# The density, estimated Vickers hardness and transverse speed of sound of crystals that contain tin

The density, estimated Vickers hardness and transverse speed of sound of 10 crystals that contain tin are listed below. They were computed with tblite, using GFN1-xTB.

| crystal | structure | density (g/cm³) | estimated Vickers hardness (GPa) | transverse speed of sound (km/s) |
|---|---|---|---|---|
| Si4GeSn3 | P2 | 4.5 | 3.4 | 2.218 |
| SiSn | C2/m | 4.4 | 3.7 | 2.341 |
| Si10GeSn5 | P2 | 4.0 | 4.0 | 2.578 |
| Si4Ge7Sn3 | R3m | 4.6 | 4.3 | 2.481 |
| Si5GeSn2 | Amm2 | 3.8 | 4.6 | 2.829 |
| Si7Sn3 | R3m | 3.7 | 4.8 | 2.938 |
| SiGe8Sn | Cm | 4.9 | 4.9 | 2.580 |
| Si5Ge2Sn2C | Cm | 4.2 | 5.4 | 2.930 |
| Si3Sn | C2/m | 3.5 | 5.5 | 3.209 |
| Si7Sn | P-43m | 2.9 | 5.9 | 3.717 |

Crystals with a higher density mostly have a lower transverse speed of sound. There are exceptions. SiGe8Sn does not fit the pattern when set beside SiSn. Its density is higher (4.9 g/cm³ against 4.4 g/cm³). Its transverse speed of sound is higher (2.580 km/s against 2.341 km/s). At the top of the range in density stands SiGe8Sn, with 4.9 g/cm³. At the bottom stands Si7Sn, with 2.9 g/cm³. If only the 6 crystals that contain germanium are counted, the mean density is 4.3 g/cm³. The other crystals give a mean of 3.6 g/cm³.